### Table of band gaps: crystals that contain barium

For 11 crystals that contain barium I calculated the band gaps with HSE06, using VASP. The results are in the table. I did not relax the structures with the method used for these numbers. They were relaxed with PBEsol first. Mean atomic mass is taken from the formula and is not an output of the runs.

```
crystal        structure  band gap (eV)  mean atomic mass (u)
BaSrHf2O6           Imm2           5.48                 67.79
BaSrZr2O6           Imm2           5.09                 50.34
BaHF        half-Heusler           4.97                 52.45
Ba3ZrHf2O9        P4/mmm           4.87                 66.95
BaPtO3            P6_3mc           3.76                 76.08
Ba3ZrTi2O9         P-3m1           3.66                 49.53
BaTeO3            P2_1/m           3.54                 62.59
BaSrTi2O6           Imm2           3.42                 41.67
Ba3BPO3         P6_3/mmc           2.20                 62.72
BaAg2S2            P-3m1           2.03                 83.44
BaRu2PbO6         P4/nbm           0.00                 64.27
```

Set side by side, the mean atomic masses and band gaps of these crystals show no clear pattern. Averaged over the 3 crystals that contain strontium, the band gap is 4.66 eV. For the rest it is 3.13 eV. Down one group, with everything else fixed, the band gap goes up step by step: BaSrTi2O6 3.42 eV, BaSrZr2O6 5.09 eV, BaSrHf2O6 5.48 eV. The band gap ranges from 0.00 eV for BaRu2PbO6 to 5.48 eV for BaSrHf2O6.